For 13 films with (11-20) faces that contain phosphorus, the electron affinity and band gap given here were computed with HSE06@PBE, using GPAW. The geometries are taken from an earlier relaxation carried out with PBEsol.

```
crystal,crystal structure,film,electron affinity (eV),band gap (eV)
AlGaInP3(11-20),P3m1,5.9 Å,4.7,1.204
AlIn2P3(11-20),P3m1,6.1 Å,4.6,1.270
AlGaAsP(11-20),–,"8 Å, As at the surface",3.9,1.734
AlBP2(11-20),P3m1,7.0 Å,3.8,1.900
In3AsP2(11-20),P3m1,8.4 Å,3.7,1.744
AlP(11-20),wurtzite,9.6 Å,3.7,2.617
Ga2AsP(11-20),P3m1,7.8 Å,3.5,2.172
GaP(11-20),wurtzite,7.7 Å,3.5,2.428
Al2InP3(11-20),P3m1,4.0 Å,3.4,2.861
AlGa2As2P(11-20),P3m1,4.0 Å,3.4,2.474
B2PN(11-20),P3m1,7.2 Å,3.4,1.835
GaIn2P3(11-20),P3m1,4.1 Å,3.4,2.480
Li3AgPCl(11-20),R3m,7.1 Å,2.4,2.593
```

The electron affinity and the band gap largely move against each other, and a smaller band gap is found mostly among the crystals whose electron affinity is larger. Among the crystals that break the pattern are AlP(11-20) and B2PN(11-20), where a larger electron affinity for AlP(11-20) (3.7 eV against 3.4 eV) goes with a larger band gap (2.617 eV against 1.835 eV).

The 7 crystals that contain aluminium have a mean electron affinity of 3.9 eV, while the remaining ones average 3.3 eV. No crystal here exceeds AlGaInP3(11-20) in electron affinity, and none falls below Li3AgPCl(11-20), whose value of 2.4 eV compares with 4.7 eV for AlGaInP3(11-20).